Calculated values of electron affinity, band gap and ionisation energy are reported here for 8 films with (11-20) faces. They were obtained with GPAW 26.7.0 at the PBEsol level. The crystal structures had previously been relaxed with r2SCAN.

| crystal | crystal structure | film | electron affinity (eV) | band gap (eV) | ionisation energy (eV) |
|---|---|---|---|---|---|
| Ca3SeS2(11-20) | P-6m2 | 8.0 Å | 2.42 | 2.2 | 4.7 |
| KBiS2(11-20) | R-3m | 8.3 Å | 2.43 | 2.0 | 4.4 |
| YTlS2(11-20) | R-3m | 4.0 Å | 3.06 | 2.4 | 5.5 |
| Zn2BeS3(11-20) | P3m1 | 7.3 Å | 3.27 | 3.0 | 6.3 |
| HgGeS(11-20) | P3m1 | 7.1 Å | 4.15 | 1.1 | 5.3 |
| Hg2TeS(11-20) | R3m | 8.8 Å | 4.40 | 0.8 | 5.2 |
| Hg3TeS2(11-20) | P3m1 | 6.6 Å | 4.49 | 0.8 | 5.3 |
| Hg2SeS(11-20) | P3m1 | 10.6 Å | 4.93 | 0.6 | 5.5 |

Across the table, the band gap is largest for Zn2BeS3(11-20) (3.0 eV) and smallest for Hg2SeS(11-20) (0.6 eV). As a rule, though not in every case, the band gap is smaller for crystals whose electron affinity is larger. Zn2BeS3(11-20) and Ca3SeS2(11-20) provide a counterexample. The electron affinity of Zn2BeS3(11-20) is larger (3.27 eV against 2.42 eV), but the band gap of Zn2BeS3(11-20) is larger (3.0 eV against 2.2 eV).